Computed band gaps of crystals that contain strontium

Values of band gaps were calculated for 10 crystals that contain strontium using r2SCAN in Quantum ESPRESSO 7.5 and are tabulated here. The calculations use geometries relaxed earlier with PBEsol. Unlike the other columns, the mean atomic mass follows from the formula alone.

```json
[
  {"crystal": "BaSrHN (Cm)", "mean atomic mass (u)": 59.99, "band gap (eV)": 2.2},
  {"crystal": "SrZrSi2 (Amm2)", "mean atomic mass (u)": 58.75, "band gap (eV)": 0.0},
  {"crystal": "Sr2ZrHfO6 (I4/m)", "mean atomic mass (u)": 54.09, "band gap (eV)": 4.4},
  {"crystal": "Sr4SO3 (Pm-3m)", "mean atomic mass (u)": 53.82, "band gap (eV)": 3.2},
  {"crystal": "Sr2LaRuO6 (R-3)", "mean atomic mass (u)": 51.12, "band gap (eV)": 1.4},
  {"crystal": "BaSrZr2O6 (Fm-3m)", "mean atomic mass (u)": 50.34, "band gap (eV)": 3.9},
  {"crystal": "SrF2 (fluorite)", "mean atomic mass (u)": 41.87, "band gap (eV)": 7.6},
  {"crystal": "Sr2ZrTiO6 (P4mm)", "mean atomic mass (u)": 41.03, "band gap (eV)": 2.5},
  {"crystal": "Sr2ZrTiO6 (P4/mbm)", "mean atomic mass (u)": 41.03, "band gap (eV)": 2.6},
  {"crystal": "SrCaTi2O6 (Fm-3m)", "mean atomic mass (u)": 31.94, "band gap (eV)": 2.4}
]
```

The mean atomic mass and the band gap show no clear relation in this table.